Hydrogen interstitials: maximum gap near the Fermi level and defect formation energy

Calculations with PBEsol in GPAW give the maximum gap near the Fermi level and defect formation energy of the 10 hydrogen interstitials shown in the table.

| crystal | crystal structure | defect | max. gap near the Fermi level (eV) | defect formation energy (eV) |
|---|---|---|---|---|
| K2NiF4 | I4/mmm | H interstitial, cell of 29 atoms | 0.75 | 1.586 |
| NiF2 | rutile | H interstitial, cell of 25 atoms | 0.95 | 1.151 |
| SiC | wurtzite | H interstitial, cell of 49 atoms | 1.24 | 2.594 |
| MgV2O6 | C2/m | H interstitial, cell of 28 atoms | 2.42 | -0.192 |
| LaCuSO | P4/nmm | H interstitial, cell of 33 atoms | 1.44 | 2.176 |
| Ge3Sn3N8 | C2 | H interstitial, cell of 29 atoms | 0.53 | 0.235 |
| NaI | rock salt | H interstitial, cell of 33 atoms | 1.41 | 2.142 |
| Hf3N4 | Fd-3m | H interstitial, cell of 29 atoms | 0.75 | 0.741 |
| CuI | wurtzite | H interstitial, cell of 37 atoms | 1.44 | 0.812 |
| ZrTi3O8 | Cm | H interstitial, cell of 37 atoms | 2.62 | 0.287 |

The maximum gap near the Fermi level and the defect formation energy show no clear relation in this table. The largest maximum gap near the Fermi level in the table belongs to the H interstitial in ZrTi3O8, with 2.62 eV. The smallest belongs to the H interstitial in Ge3Sn3N8, with 0.53 eV.

Only neutral defects are considered, and the reference for exchanged atoms is the pure elements.